Gap between filled and empty levels and maximum atomic spin moment in a set of point defects in crystals that contain scandium

This table holds calculated gap between filled and empty levels and maximum atomic spin moment for 8 point defects in crystals that contain scandium. The method was r2SCAN0, run in VASP 6.6.1. The calculations used structures already relaxed with a different method, r2SCAN.

| crystal | crystal structure | defect | gap between filled and empty levels (eV) | max. spin moment of an atom (μB) |
|---|---|---|---|---|
| Sc4AlInN6 | C2/m | F interstitial, cell of 49 atoms | 2.7 | 0.533 |
| LaY2Sc3O9 | Cm | Ca-doped, cell of 30 atoms | 2.7 | 0.674 |
| ScAlO3 | R3c | Ge-doped, cell of 40 atoms | 2.3 | 0.387 |
| ScAl2InN4 | P3m1 | Sc vacancy, cell of 31 atoms | 2.2 | 0.597 |
| Sc3Al4GaN8 | Cm | N vacancy (site 4 of 8), cell of 31 atoms | 2.0 | 0.175 |
| LuScTa2O8 | P2 | Ta vacancy (site 1 of 2), cell of 23 atoms | 1.7 | 0.239 |
| Sc2Ti2O7 | C2/m | 25% Mg | 0.0 | 0.197 |
| LuScB2O6 | R-3 | Lu vacancy, cell of 39 atoms | 0.0 | 0.375 |

Crystals with a larger gap between filled and empty levels tend to have a larger maximum atomic spin moment as well. The rule is not strict. The N vacancy in Sc3Al4GaN8 and the Lu vacancy in LuScB2O6 break the pattern. With 2.0 eV against 0.0 eV, the N vacancy in Sc3Al4GaN8 has the larger gap between filled and empty levels. Its maximum atomic spin moment of 0.175 μB is smaller than the 0.375 μB of the Lu vacancy in LuScB2O6.